**Table of work function and mean nearest-neighbour distance for films that contain lead**

In the table, 13 films that contain lead are listed together with their work function and mean nearest-neighbour distance, obtained from PBE calculations performed in SIESTA 5.4.2.

| crystal | crystal structure | film | work function (eV) | mean nearest-neighbour distance (Å) |
|---|---|---|---|---|
| Ba6Pd5Pb4O15(100) | – | 10 Å, Pb at the surface | 3.966 | 2.213 |
| NbCoPb(110) | half-Heusler | 4.2 Å | 3.897 | 2.455 |
| Mg2HgPbS4(110) | – | 11 Å, Pb at the surface | 3.031 | 2.639 |
| AuPdSnPb(11-20) | – | 8 Å, Pb at the surface | 3.905 | 2.798 |
| Pt3Pb2Bi(10-10) | – | 11 Å, Bi at the surface | 4.061 | 2.806 |
| Pt3Pb2Sb(10-10) | – | 11 Å, Sb at the surface | 4.662 | 2.806 |
| BaAl2Pb2(100) | – | 9 Å, Pb at the surface | 3.157 | 2.923 |
| Zr3PbSb2(001) | – | 8 Å, Pb at the surface | 3.648 | 2.928 |
| Pb2SeS(11-20) | R-3m | 6.5 Å | 4.149 | 2.977 |
| SnPbBi2(001) | – | 13 Å, Sn at the surface | 4.164 | 3.121 |
| CdPbBi2(001) | – | 13 Å, Cd at the surface | 3.927 | 3.130 |
| PbBi(001) | – | 13 Å, Pb at the surface | 3.534 | 3.207 |
| Y2In3Pb3(111) | – | 11 Å, Pb at the surface | 3.440 | 3.234 |

The smallest work function was calculated for Mg2HgPbS4(110), 3.031 eV, whereas Pt3Pb2Sb(10-10) reaches the largest work function in the set, 4.662 eV. When the mean nearest-neighbour distance is compared with the work function across the table, no systematic trend emerges. For NbCoPb(110) and CdPbBi2(001), the work functions agree closely (3.897 eV and 3.927 eV), while the mean nearest-neighbour distance is 2.455 Å for the first and 3.130 Å for the second.